Calculated band gaps of crystals of space group I-4

For 9 crystals of space group I-4 I ran LDA calculations in SIESTA. The table shows the resulting band gaps. The crystal structures come from a prior r2SCAN relaxation. The mean atomic mass in the table is taken from the formula and is not a calculation result. Band gaps calculated with LDA are usually smaller than measured ones. Calculations of this kind don't tell you whether all of these crystals can actually be made, and some of them exist only on paper.

```
crystal      band gap (eV)  mean atomic mass (u)
MgHgGePbAs4            0.0                100.55
MgHgGe2As4             0.0                 83.73
Al2CdSe4               2.0                 68.89
ZnAlGaSe4              1.9                 68.28
ZnAg2SnS4              0.5                 66.01
MgCdSi2As4             1.1                 61.57
ZnAlGaS4               2.9                 41.48
Al2GaInN4              2.3                 36.82
ZnAlGaO4               2.6                 32.30
```

Replacing one element by the next one down its group (ZnAlGaO4 2.6 eV, ZnAlGaS4 2.9 eV, ZnAlGaSe4 1.9 eV) doesn't shift the band gap the same way every time. As a rough trend, the entries with a higher mean atomic mass have a smaller band gap. I'd point to Al2CdSe4 and ZnAg2SnS4 as one exception. The mean atomic mass is 68.89 u for Al2CdSe4 and 66.01 u for ZnAg2SnS4, while the band gap is 2.0 eV for Al2CdSe4 and 0.5 eV for ZnAg2SnS4, so the band gap of Al2CdSe4 is larger despite its higher mean atomic mass. Averaged over the 5 crystals that contain aluminium, the band gap is 2.3 eV. For the rest it is 0.4 eV.